# Results for crystals of space group Cmmm: product of resistivity and mean free path, Fermi velocity, density of states near the Fermi level and electron mean free path at 300 K

This table collects calculated values of product of resistivity and mean free path, Fermi velocity, density of states near the Fermi level and electron mean free path at 300 K for 16 crystals of space group Cmmm. The calculations used PBEsol as implemented in the unnamed plane-wave code.

```
crystal,resistivity × mean free path (×10⁻¹⁶ Ω m²),mean Fermi velocity (×10⁵ m/s),DOS within 0.2 eV of the Fermi level (states/eV per atom),electron mean free path at 300 K (nm)
ZrHf2N,18.3,3.9,0.445,9.18
HfTi2N,17.9,3.7,0.413,10.50
TiAl3,11.3,4.5,0.548,10.19
TaW3,10.1,7.5,0.374,23.70
Nb3Ag,9.5,4.5,0.727,6.49
Nb3Au,9.3,4.7,0.685,6.79
AgAu3,8.7,11.6,0.296,35.77
TaMo3,8.4,7.2,0.467,17.95
Nb3Cu,8.0,4.3,0.794,4.96
AgMo3,7.6,5.9,0.660,6.80
TiW3,7.5,4.7,0.765,10.27
Al3Ag,7.0,10.6,0.355,13.05
TaMo,6.4,7.0,0.663,12.89
TaW,6.4,6.6,0.716,11.38
NbCo2Mo,5.7,4.1,0.951,4.81
PdPt3,4.0,3.3,1.831,6.04
```

The electron mean free path at 300 K ranges from 4.81 nm for NbCo2Mo to 35.77 nm for AgAu3. As a rule, a higher density of states near the Fermi level goes with a shorter electron mean free path at 300 K, though the rule need not hold for every pair. TaMo and ZrHf2N form an exception. The density of states near the Fermi level of TaMo (0.663 states/eV per atom) is higher than that of ZrHf2N (0.445 states/eV per atom). Even so, the electron mean free path at 300 K of TaMo (12.89 nm) is longer than that of ZrHf2N (9.18 nm). The comparison of TiW3 and Nb3Au likewise runs against the tendency. TiW3 has a density of states near the Fermi level of 0.765 states/eV per atom, which is higher than the 0.685 states/eV per atom of Nb3Au. Its electron mean free path at 300 K of 10.27 nm is nevertheless longer than the 6.79 nm of Nb3Au.